For 13 crystals that contain oxygen, the shear modulus and elastic constant C11 were calculated with LDA in SIESTA, and the results are collected in the table.

```
crystal,structure,shear modulus (GPa),C11 (GPa)
CdO,wurtzite,14.7,157.09
PbO,P4/nmm,15.1,78.45
SnSiO4,F-43m,17.7,119.11
ZnCdO2,P-4m2,23.3,185.73
BaSrW2O8,I-4,30.4,122.69
KBa2BrO6,Fm-3m,49.6,209.06
CdSnO3,R32,51.2,268.94
MgBeO2,P3m1,54.7,220.21
LiBiO3,R-3c,60.6,206.93
LiNbO3,R3c,76.6,220.07
Sr2TiIrO6,P4/mmm,104.2,341.43
BSbO4,I4_1/amd,115.0,437.27
RuO2,Pa-3,172.0,544.07
```

There is a tendency for a higher shear modulus to go with a higher elastic constant C11. One counterexample is SnSiO4, whose shear modulus of 17.7 GPa is higher than that of CdO (14.7 GPa), although its elastic constant C11, 119.11 GPa, is lower than the 157.09 GPa of CdO. Among these crystals, the elastic constant C11 is highest for RuO2 and lowest for PbO, at 544.07 GPa and 78.45 GPa respectively. Whether every one of these crystals can actually be made is not something these calculations reveal. Some are known only on paper.